### Surface energy and work function of films with (111) faces: calculated values

Calculations with r2SCAN in the unnamed code gave the surface energy and work function for 14 films with (111) faces, which are tabulated below.

```json
[
  {"crystal": "VIr3(111)", "crystal structure": "Cu3Au type", "film": "11.0 Å", "surface energy (J/m²)": 2.752, "work function (eV)": 5.4},
  {"crystal": "CoSi2(111)", "crystal structure": "fluorite", "film": "9.2 Å", "surface energy (J/m²)": 1.729, "work function (eV)": 5.3},
  {"crystal": "MnPt3(111)", "crystal structure": "Cu3Au type", "film": "4.5 Å", "surface energy (J/m²)": 1.769, "work function (eV)": 5.1},
  {"crystal": "TaCo3(111)", "crystal structure": "Cu3Au type", "film": "6.2 Å", "surface energy (J/m²)": 3.093, "work function (eV)": 5.0},
  {"crystal": "Co(111)", "crystal structure": "fcc", "film": "4.1 Å", "surface energy (J/m²)": 2.312, "work function (eV)": 4.9},
  {"crystal": "Cu(111)", "crystal structure": "fcc", "film": "10.3 Å", "surface energy (J/m²)": 1.586, "work function (eV)": 4.9},
  {"crystal": "Cu3Au(111)", "crystal structure": "Cu3Au type", "film": "8.6 Å", "surface energy (J/m²)": 1.282, "work function (eV)": 4.9},
  {"crystal": "W(111)", "crystal structure": "bcc", "film": "5.5 Å", "surface energy (J/m²)": 3.838, "work function (eV)": 4.2},
  {"crystal": "LiAl3(111)", "crystal structure": "Cu3Au type", "film": "11.6 Å", "surface energy (J/m²)": 0.841, "work function (eV)": 4.0},
  {"crystal": "YSn3(111)", "crystal structure": "Cu3Au type", "film": "13.4 Å", "surface energy (J/m²)": 0.438, "work function (eV)": 3.9},
  {"crystal": "YPb3(111)", "crystal structure": "Cu3Au type", "film": "17.0 Å", "surface energy (J/m²)": 0.441, "work function (eV)": 3.8},
  {"crystal": "NaPb3(111)", "crystal structure": "Cu3Au type", "film": "8.4 Å", "surface energy (J/m²)": 0.342, "work function (eV)": 3.7},
  {"crystal": "Th3Y(111)", "crystal structure": "Cu3Au type", "film": "5.7 Å", "surface energy (J/m²)": 1.008, "work function (eV)": 3.5},
  {"crystal": "AcH2(111)", "crystal structure": "fluorite", "film": "6.7 Å", "surface energy (J/m²)": 0.653, "work function (eV)": 2.0}
]
```

The surface energy ranged from 0.342 J/m² for NaPb3(111) to 3.838 J/m² for W(111). In general, a higher surface energy went together with a larger work function, although not in every case.

The tendency did not hold for W(111) compared with CoSi2(111): with a higher surface energy (3.838 J/m² against 1.729 J/m²), W(111) had a smaller work function, 4.2 eV against 5.3 eV. Th3Y(111) and YSn3(111) also departed from the trend. Although the surface energy of Th3Y(111) (1.008 J/m²) was higher than that of YSn3(111) (0.438 J/m²), the work function of Th3Y(111) was smaller, at 3.5 eV compared with 3.9 eV. A mean surface energy of 0.629 J/m² was found for the 3 crystals that contain yttrium, and one of 1.836 J/m² for the rest.